For 16 crystals that contain aluminium, the density and volume per atom were calculated with SevenNet-0 using SevenNet, and the results are given in the following table.

| crystal | structure | density (g/cm³) | volume per atom (Å³) |
|---|---|---|---|
| Zr3Hf2AlN6 | C2 | 8.80 | 11.7 |
| La2AlRuO6 | I4/m | 6.96 | 12.0 |
| SrLuAl4Ge4 | P2/m | 5.00 | 22.0 |
| TaNbAl2O8 | Immm | 5.93 | 10.6 |
| Be3AlBi2P | P-6m2 | 6.00 | 19.9 |
| EuAl2 | cubic Laves | 5.18 | 22.0 |
| Al2CuPtRu2 | P4/mmm | 10.31 | 13.8 |
| Al2GaInN4 | P-42m | 5.01 | 12.2 |
| AlIr3 | P-3m1 | 17.42 | 14.4 |
| Al2SbP | P-4m2 | 3.46 | 24.8 |
| Al9Rh2 | P2_1/c | 4.16 | 16.3 |
| Al3Cu4 | I4/mmm | 6.05 | 13.1 |
| AlGa2SbP2 | P3m1 | 4.18 | 23.2 |
| Al4Co3Ni | Im-3m | 6.07 | 11.7 |
| Zr2TiAl | R-3m | 5.32 | 20.1 |
| AlGaAsP | Cm | 3.78 | 22.2 |

- No crystal in the table exceeded AlIr3 in density (17.42 g/cm³), and none fell below Al2SbP (3.46 g/cm³).
- The table showed a tendency for the volume per atom to be smaller in crystals where the density was higher.
- One exception was AlIr3, whose density of 17.42 g/cm³ was higher than the 5.93 g/cm³ of TaNbAl2O8, while its volume per atom, 14.4 Å³, was larger than that of TaNbAl2O8, 10.6 Å³.
- The higher density of AlIr3 compared with TaNbAl2O8 came from mass, not packing. Its atoms were heavier on average (151 u against 38 u), while its volume per atom was in fact the larger.
- For Be3AlBi2P and Al4Co3Ni, the density was close (6.00 g/cm³ and 6.07 g/cm³), whereas the volume per atom was not: 19.9 Å³ for Be3AlBi2P and 11.7 Å³ for Al4Co3Ni.

The calculations said nothing about whether all of these crystals could be made. Several of them had only been proposed on paper.